# Comparing crystals of space group Pmm2 by mean nearest-neighbour distance and formation energy

In this example, CP2K 2026.2 and PBE were used to calculate the mean nearest-neighbour distance and formation energy for 8 crystals of space group Pmm2, and the results are collected in the table below. Unlike the other columns, the mean atomic mass comes from the formula alone, not from the calculations.

| crystal | mean nearest-neighbour distance (Å) | mean atomic mass (u) | formation energy (eV/atom) |
|---|---|---|---|
| ZrTa3Nb2Sn2 | 2.72 | 132.2 | −0.0365 |
| Sn2Pb2TeSeS2 | 2.92 | 115.3 | −0.4346 |
| NbGeSnC | 2.27 | 74.1 | 0.5604 |
| AlSb3P4 | 2.54 | 64.5 | 0.0155 |
| RbLiTa2O6 | 2.02 | 55.0 | −2.6770 |
| SrZrTiPbO6 | 2.08 | 53.0 | −2.8012 |
| TaVO5 | 1.79 | 44.6 | −2.5575 |
| Sc2AlInN4 | 2.18 | 36.0 | −1.0633 |

A quick scan shows that the mean nearest-neighbour distance ranges from 1.79 Å for TaVO5 up to 2.92 Å for Sn2Pb2TeSeS2. As a general pattern, the mean nearest-neighbour distance tends to be larger where the mean atomic mass is higher. Some crystals may not follow it. Not every pair follows it. Compare RbLiTa2O6 and Sc2AlInN4: the mean atomic mass of RbLiTa2O6 is 55.0 u, that of Sc2AlInN4 is 36.0 u, but for the mean nearest-neighbour distance we find 2.02 Å for RbLiTa2O6 and 2.18 Å for Sc2AlInN4, so the mean nearest-neighbour distance of RbLiTa2O6 is smaller.